Calculated density, volume per atom and formation energy for crystals that contain tantalum

This table reports the density, volume per atom and formation energy of 9 crystals that contain tantalum, calculated with r2SCAN using the unnamed code. Unlike the other columns, the mean atomic mass comes from the formula alone, not from the calculations. From calculations of this kind alone, it is not clear that all of these crystals can be made, and some exist only on paper.

\begin{tabular}{lrrrr}
\hline
crystal & density (g/cm³) & mean atomic mass (u) & volume per atom (Å³) & formation energy (eV/atom) \\
\hline
TiTaNbN3 (I4mm) & 9.8 & 60.62 & 10.3 & -1.36 \\
TaNb3C4 (Pm-3m) & 9.4 & 63.46 & 11.2 & -0.71 \\
TaCo3Ru3Mo (Pm) & 12.2 & 94.61 & 12.9 & -0.03 \\
TaGeC2 (P6\_3mc) & 8.7 & 69.40 & 13.2 & 0.27 \\
TaNbP2 (P-6m2) & 8.8 & 83.95 & 15.9 & -1.06 \\
ZrTiTa2Si4 (Pmm2) & 8.0 & 76.67 & 16.0 & -0.38 \\
Ta2Al3 (P4/m) & 9.1 & 88.57 & 16.2 & -0.29 \\
Ta5Ge3 (P6\_3/mcm) & 14.0 & 140.33 & 16.6 & -0.31 \\
TaAu (P4/nmm) & 17.9 & 188.96 & 17.5 & -0.08 \\
\hline
\end{tabular}

The smallest volume per atom is found for TiTaNbN3 (10.3 Å³), the largest volume per atom for TaAu (17.5 Å³). There is a general tendency for the volume per atom to be larger where the mean atomic mass is higher.

This does not hold for TaCo3Ru3Mo compared with ZrTiTa2Si4. With a higher mean atomic mass, 94.61 u versus 76.67 u, TaCo3Ru3Mo nonetheless has a smaller volume per atom, 12.9 Å³ versus 16.0 Å³. The 3 crystals that contain niobium have a mean volume per atom of 12.5 Å³, compared with 15.4 Å³ for the rest.